Calculated values of density of states near the Fermi level and volume per atom are reported here for 12 crystals of the Cu3Au type. They were obtained with VASP at the PBE+SOC level.

```
crystal  DOS within 0.2 eV of the Fermi level (states/eV per atom)  volume per atom (Å³)
Al3In                                                        0.467                 19.20
InAg3                                                        0.307                 18.96
InAu3                                                        0.325                 18.80
Nb3Ag                                                        1.346                 18.08
Ta3Ag                                                        1.210                 17.99
AgW3                                                         0.608                 16.02
AgMo3                                                        0.642                 15.91
HfRh3                                                        0.908                 15.27
NbRh3                                                        0.602                 14.78
InCu3                                                        0.294                 14.44
Al3Ni                                                        0.483                 14.23
TiRh3                                                        0.921                 14.21
```

Within this set, the volume per atom shows no systematic dependence on the density of states near the Fermi level. Across the table, the density of states near the Fermi level is highest for Nb3Ag (1.346 states/eV per atom) and lowest for InCu3 (0.294 states/eV per atom).